**Table of band gaps for crystals of four elements**

We calculated band gaps for 12 crystals of four elements. The method was HSE06@PBE. The program was GPAW 26.7.0. The results are listed below. The input structures had been relaxed with PBE. Unlike the other columns, the mean atomic mass needs no calculation. It is fixed by the formula.

<table>
<tr><th>crystal</th><th>structure</th><th>mean atomic mass (u)</th><th>band gap (eV)</th></tr>
<tr><td>Pb6TeSe2S3</td><td>P4/mmm</td><td>135.41</td><td>0.419</td></tr>
<tr><td>Rb2SnPbBr6</td><td>P4/mmm</td><td>97.63</td><td>1.636</td></tr>
<tr><td>CaCdAsI</td><td>Pmm2</td><td>88.58</td><td>1.673</td></tr>
<tr><td>Ca2Mg4Bi3As</td><td>Cm</td><td>87.92</td><td>1.010</td></tr>
<tr><td>GaInAg2S4</td><td>I-4</td><td>66.07</td><td>1.661</td></tr>
<tr><td>BaSrZr2O6</td><td>Cmmm</td><td>50.34</td><td>5.010</td></tr>
<tr><td>MgZnW2O8</td><td>P2</td><td>48.78</td><td>4.885</td></tr>
<tr><td>Al3GaIn2P6</td><td>P31m</td><td>47.18</td><td>2.248</td></tr>
<tr><td>RbAgC2N2</td><td>R-3</td><td>40.90</td><td>4.678</td></tr>
<tr><td>Li6S2ICl</td><td>P4/mmm</td><td>26.81</td><td>4.665</td></tr>
<tr><td>NaLiAs2F12</td><td>R-3m</td><td>25.48</td><td>7.257</td></tr>
<tr><td>Li2AlGaO4</td><td>C2/m</td><td>21.82</td><td>6.230</td></tr>
</table>

The mean atomic masses mostly run against the band gaps. A crystal with a larger band gap usually has a lower mean atomic mass. BaSrZr2O6 and Li6S2ICl are one exception to this. The band gap of BaSrZr2O6 is larger (5.010 eV against 4.665 eV). Its mean atomic mass is higher (50.34 u against 26.81 u). The band gap ranges from 0.419 eV for Pb6TeSe2S3 to 7.257 eV for NaLiAs2F12.